For this exercise we took 12 point defects in crystals that contain bromine and calculated their maximum gap near the Fermi level and defect formation energy with PBEsol, using VASP 6.6.1. The results are in the table.

| crystal | crystal structure | defect | max. gap near the Fermi level (eV) | defect formation energy (eV) |
|---|---|---|---|---|
| CsBrF4 | Immm | F vacancy (site 1 of 3), cell of 23 atoms | 1.82 | 2.596 |
| Na2ZnBr4 | Pnma | Na vacancy (site 2 of 2), cell of 27 atoms | 3.75 | 4.371 |
| BaNa4S2Br2 | P4/mmm | H interstitial, cell of 37 atoms | 2.02 | 1.511 |
| CsRbGe2Br6 | Pm | Ge vacancy (site 2 of 2), cell of 29 atoms | 1.64 | 1.532 |
| Cs2ScCoBr6 | P-3m1 | Cs vacancy, cell of 29 atoms | 1.15 | 2.682 |
| BaBrF | P4/nmm | Br interstitial, cell of 25 atoms | 2.97 | 2.237 |
| K4Br3Cl | Im-3m | Br vacancy, cell of 31 atoms | 3.44 | 4.164 |
| La2I3Br3 | P-6 | O interstitial, cell of 25 atoms | 1.84 | -0.938 |
| Na4Br3Cl | P4/mmm | Xe interstitial, +1% biaxial strain in the (001) plane, cell of 33 atoms | 3.62 | 2.485 |
| Cs2Ge2I3Br3 | Cm | Br interstitial, cell of 31 atoms | 0.91 | 0.307 |
| NaAgBrCl | R3m | Na-on-Ag antisite, cell of 28 atoms | 2.24 | -2.719 |
| LiBr | I4/mmm | Li vacancy, +2% biaxial strain in the (001) plane, cell of 31 atoms | 4.76 | 0.768 |

Of all the crystals, the Li vacancy in LiBr had the largest maximum gap near the Fermi level (4.76 eV), while the Br interstitial in Cs2Ge2I3Br3 had the smallest (0.91 eV). We looked for a trend between the maximum gap near the Fermi level and the defect formation energy and did not find one in this table.